Listed below are 10 aluminium-doped crystals that contain phosphorus together with their distance to the site's neighbours and gap between filled and empty levels, as calculated in VASP at the PBE level.

\begin{tabular}{lrrrr}
\hline
crystal & crystal structure & defect & mean distance to neighbours (Å) & gap between filled and empty levels (eV) \\
\hline
In4SbAsP2 & R3m & Al-doped, cell of 32 atoms & 2.549 & 0.000 \\
Mg2CdAsP & P3m1 & Al-doped, cell of 30 atoms & 2.486 & 0.000 \\
ZnSnAsP & Pmm2 & Al-doped, cell of 32 atoms & 2.453 & 0.000 \\
Ga4As3P & P3m1 & Al-doped, cell of 32 atoms & 2.445 & 0.470 \\
In4AsP3 & R3m & Al-doped, cell of 32 atoms & 2.443 & 0.151 \\
Ga2AsP & R3m & Al-doped, cell of 28 atoms & 2.431 & 0.792 \\
InBP2 & P-4m2 & Al-doped, cell of 32 atoms & 2.419 & 0.382 \\
Ga6AsP5 & Pm & Al-doped, cell of 24 atoms & 2.405 & 1.324 \\
Ga7AsP6 & Imm2 & Al-doped, cell of 28 atoms & 2.386 & 1.318 \\
B3PN2 & Cm & Al-doped, cell of 36 atoms & 1.766 & 0.801 \\
\hline
\end{tabular}

The distance to the site's neighbours and the gap between filled and empty levels tend to move in opposite directions: a larger distance to the site's neighbours mostly goes with a smaller gap between filled and empty levels. The trend does not hold for Al-doped Ga6AsP5 and Al-doped B3PN2. Although the distance to the site's neighbours of Al-doped Ga6AsP5 is larger (2.405 Å against 1.766 Å), its gap between filled and empty levels of 1.324 eV is larger than the 0.801 eV of Al-doped B3PN2. With distances to the site's neighbours of 2.431 Å and 2.405 Å, Al-doped Ga2AsP and Al-doped Ga6AsP5 are close in this respect, yet the gap between filled and empty levels is 0.792 eV for the one and 1.324 eV for the other.